Bulk modulus, density and Young's modulus for a set of crystals of three elements

The table lists the bulk modulus, density and Young's modulus of 13 crystals of three elements, calculated with PET-MAD-S 1.6 in UPET.

```
crystal             bulk modulus (GPa)  density (g/cm³)  Young's modulus (GPa)
Ta2NbSi6 (C222)                    163            8.032                 326.28
ZrHf5N4 (Pm)                       182           12.368                 286.00
Zr3HfSi8 (P-1)                     125            5.651                 224.69
Ge2SnN4 (P2_1/m)                   161            5.524                 157.40
SnPb2C3 (Imm2)                      96            8.827                 156.43
Ca4S3O (Pm-3m)                      66            2.661                 114.83
Zn3AsP (Cmme)                       73            5.287                  89.58
Ga5Sb3P2 (R3m)                      58            5.084                  86.92
Cd7Se5S2 (Immm)                     69            6.677                  82.71
LuCdGe (P6_3mc)                     76            9.653                  80.03
Zr3PtS8 (R-3m)                      42            4.385                  61.81
Cu3I2Br (Cm)                        48            5.654                  38.11
Li2MgCd (P6_3/mmc)                  28            2.971                  15.93
```

No crystal in the table exceeds the density of ZrHf5N4 (12.368 g/cm³), and none falls below that of Ca4S3O (2.661 g/cm³). Bulk modulus and density are positively correlated in this set: crystals whose bulk modulus is higher mostly have a higher density. Ge2SnN4 and Cd7Se5S2 run counter to this tendency. With 161 GPa, Ge2SnN4 has a higher bulk modulus than Cd7Se5S2 with 69 GPa, but a lower density: 5.524 g/cm³ compared with 6.677 g/cm³.